# Calculated outward shift of the neighbours, maximum shift of a host atom, density of states near the Fermi level and defect formation energy of nitrogen vacancies in crystals that contain nitrogen

Calculations with r2SCAN in the unnamed code gave the outward shift of the neighbours, maximum shift of a host atom, density of states near the Fermi level and defect formation energy of 11 nitrogen vacancies in crystals that contain nitrogen, which are listed here.

| crystal | crystal structure | defect | mean outward shift of neighbours (Å) | max. shift of a host atom (Å) | DOS within 0.4 eV of the Fermi level (states/eV per atom) | defect formation energy (eV) |
|---|---|---|---|---|---|---|
| ZrHfTi4N6 | C2/m | N vacancy (next to 6 Ti), cell of 23 atoms | 0.1 | 0.08 | 0.4 | 3.08 |
| HfTi2N3 | P-3m1 | N vacancy (next to 6 Ti), cell of 23 atoms | 0.1 | 0.07 | 0.4 | 3.19 |
| ZrTa2Nb3N6 | Cm | N vacancy (next to 5 Nb and 1 Zr), cell of 35 atoms | 0.0 | 0.05 | 0.3 | 2.97 |
| Ta4N5 | I4/m | N vacancy (5-fold site), cell of 35 atoms | 0.0 | 0.18 | 0.2 | 0.60 |
| RuWN | P4/nmm | N vacancy, cell of 23 atoms | 0.0 | 0.10 | 0.7 | 0.58 |
| ZrTi2N3 | I4/mmm | N vacancy (next to 5 Ti and 1 Zr), cell of 29 atoms | 0.1 | 0.11 | 0.4 | 3.26 |
| AlInSbN | P3m1 | N vacancy, cell of 35 atoms | −0.9 | 0.85 | 0.2 | 0.59 |
| Zr3Ti4N7 | C2/m | N vacancy (site 4 of 4), cell of 41 atoms | 0.0 | 0.09 | 0.4 | 3.34 |
| W3Mo5N8 | Cm | N vacancy (site 3 of 6), cell of 31 atoms | 0.0 | 0.18 | 0.4 | 2.17 |
| HfTaNb4N6 | Amm2 | N vacancy (next to 1 Hf, 3 Nb and 2 Ta), cell of 23 atoms | 0.0 | 0.04 | 0.3 | 3.00 |
| Zr2HfTiN4 | P2/m | N vacancy (next to 1 Hf, 2 Ti and 3 Zr), cell of 31 atoms | 0.1 | 0.12 | 0.4 | 3.21 |

The N vacancy in Zr3Ti4N7 shows the highest defect formation energy, 3.34 eV, while the N vacancy in RuWN shows the lowest defect formation energy, 0.58 eV. In most cases, a higher defect formation energy goes with a larger outward shift of the neighbours. The tendency does not hold for the N vacancy in Zr3Ti4N7 and the N vacancy in ZrHfTi4N6. Although the N vacancy in Zr3Ti4N7 has the higher defect formation energy, 3.34 eV compared with 3.08 eV, its outward shift of the neighbours of 0.0 Å is smaller than the 0.1 Å of the N vacancy in ZrHfTi4N6. The N vacancy in Ta4N5 and the N vacancy in AlInSbN have nearly the same defect formation energy (0.60 eV and 0.59 eV), but their outward shift of the neighbours differs clearly: 0.0 Å against −0.9 Å. Only neutral defects are treated, and atoms removed or added are taken from or given to the pure elements.